## Computed elastic constant C13 and mean nearest-neighbour distance for a set of crystals that contain rhenium

Below we give the elastic constant C13 and mean nearest-neighbour distance for 11 crystals that contain rhenium, as calculated with PET-OMat-S in UPET 0.3.1.

| crystal | C13 (GPa) | mean nearest-neighbour distance (Å) |
|---|---|---|
| ScRe5Sn2C2 (I4/mmm) | 128.23 | 2.26 |
| ReMoO6 (P4mm) | 103.09 | 1.84 |
| Ga2NiPt4Re (R-3m) | 149.70 | 2.62 |
| NbReW2 (P4mm) | 179.66 | 2.76 |
| SrFeReAsO6 (R3) | 40.44 | 1.97 |
| Ga2CuPt4Re (R-3m) | 156.31 | 2.61 |
| ReMoO6 (P4/mbm) | 24.74 | 1.89 |
| MnAl2ReGe2 (P-4m2) | 82.34 | 2.55 |
| VIr6Re (P-6m2) | 197.14 | 2.70 |
| GaCuRe2 (P4/mmm) | 220.11 | 2.60 |
| BaReO3 (P6_3/mmc) | 42.52 | 2.23 |

The elastic constant C13 and the mean nearest-neighbour distance follow a common trend: where the elastic constant C13 is higher, the mean nearest-neighbour distance is usually larger too. Compared with SrFeReAsO6, ReMoO6 (P4mm) has a higher elastic constant C13 (103.09 GPa against 40.44 GPa), yet a smaller mean nearest-neighbour distance (1.84 Å against 1.97 Å), contrary to the trend. The largest mean nearest-neighbour distance belongs to NbReW2 (2.76 Å) and the smallest mean nearest-neighbour distance to ReMoO6 (P4mm) (1.84 Å).